Effective electron mass, effective hole mass and band gap across crystals of four elements

For 15 crystals of four elements I calculated the effective electron mass, effective hole mass and band gap with PBE, using GPAW, and collected the results below. All structures come from an earlier relaxation with PBEsol. Mean atomic mass is listed for reference. It follows from the formula. Keep in mind that some of these crystals exist only on paper. Calculations of this kind don't show which ones can be made.

| crystal | electron mass (mₑ) | hole mass (mₑ) | mean atomic mass (u) | band gap (eV) |
|---|---|---|---|---|
| Cs2Pb2I3Br3 (Cmmm) | 0.16 | 0.15 | 130 | 1.32 |
| AlGaHgTe4 (I-4) | 0.12 | 0.22 | 115 | 1.21 |
| BeCd3TeSe3 (P3m1) | 0.10 | 0.25 | 89 | 0.92 |
| ZnCd2HgS4 (P3m1) | 0.10 | 0.31 | 77 | 0.67 |
| VPb2BiO6 (Amm2) | 0.75 | 0.82 | 77 | 1.22 |
| Al3GaInAs5 (Cm) | 0.08 | 0.35 | 64 | 0.99 |
| AlGaIn4P6 (Cm) | 0.10 | 0.19 | 62 | 1.06 |
| MgZn2TeS2 (P3m1) | 0.16 | 0.28 | 58 | 0.57 |
| Y3Ga2InN6 (Cm) | 0.18 | 0.58 | 50 | 1.31 |
| Hf2TiSiO8 (Imm2) | 1.37 | 1.82 | 47 | 2.33 |
| HfSiGe2O8 (Pmmm) | 0.34 | 1.82 | 40 | 1.60 |
| KNaTeO3 (P3) | 1.36 | 1.87 | 40 | 3.51 |
| HfSi2GeO8 (Pm) | 0.58 | 1.66 | 36 | 1.98 |
| Y2AsPO8 (I-4m2) | 0.67 | 3.52 | 34 | 4.36 |
| Mg2SiGeN4 (P2_1) | 0.31 | 1.61 | 26 | 3.51 |

Y2AsPO8 has the largest effective hole mass in the table at 3.52 mₑ, and Cs2Pb2I3Br3 the smallest at 0.15 mₑ. Crystals with a higher mean atomic mass mostly have a smaller effective hole mass, though not in every case. Compare VPb2BiO6 and MgZn2TeS2: VPb2BiO6 has a mean atomic mass of 77 u and MgZn2TeS2 one of 58 u, so VPb2BiO6 has the higher mean atomic mass. Its effective hole mass is larger, though: 0.82 mₑ for VPb2BiO6, 0.28 mₑ for MgZn2TeS2. The same thing happens with KNaTeO3 and Mg2SiGeN4. With 40 u, KNaTeO3 has the higher mean atomic mass (against 26 u for Mg2SiGeN4), but its effective hole mass is larger: 1.87 mₑ against 1.61 mₑ. For the 6 crystals that contain oxygen, the effective hole mass averages 1.92 mₑ. The others average 0.44 mₑ.